## Mean nearest-neighbour distance and formation energy of crystals that contain zinc

The following table holds 13 crystals that contain zinc. For each of them the mean nearest-neighbour distance and formation energy were calculated with WC, and the program used was GPAW.

| crystal | structure | mean nearest-neighbour distance (Å) | formation energy (eV/atom) |
|---|---|---|---|
| LiZnSb | P6_3mc | 2.713 | -0.38 |
| ZnCdSn2Sb4 | I-4 | 2.695 | -0.01 |
| CsZn4P3 | P4/mmm | 2.565 | -0.32 |
| Zn2SeS | R-3m | 2.554 | -0.48 |
| Zn2AsI | R3m | 2.468 | -0.29 |
| Zn2Hg2SeS3 | P3m1 | 2.423 | -0.45 |
| Zn4TeSe2S | Pm | 2.400 | -0.61 |
| Zn3HgSe2S2 | P3m1 | 2.385 | -0.58 |
| CdZnS2 | P3m1 | 2.371 | -0.70 |
| MgZnO2 | R-3m | 2.113 | -2.08 |
| LiZnN | half-Heusler | 2.111 | -0.31 |
| HfZnO3 | R-3 | 2.037 | -2.61 |
| ZnGeO3 | R3c | 1.905 | -1.58 |

Of all the crystals in the table, LiZnSb has the largest mean nearest-neighbour distance, 2.713 Å, and ZnGeO3 the smallest, 1.905 Å. If we compare two crystals, the one with the larger mean nearest-neighbour distance will in most cases also have the higher formation energy.

One exception: Zn2SeS has a larger mean nearest-neighbour distance than LiZnN (2.554 Å against 2.111 Å), while its formation energy is lower (-0.48 eV/atom against -0.31 eV/atom). A similar mean nearest-neighbour distance does not guarantee a similar formation energy. MgZnO2 has 2.113 Å and LiZnN has 2.111 Å, but their formation energies are -2.08 eV/atom and -0.31 eV/atom.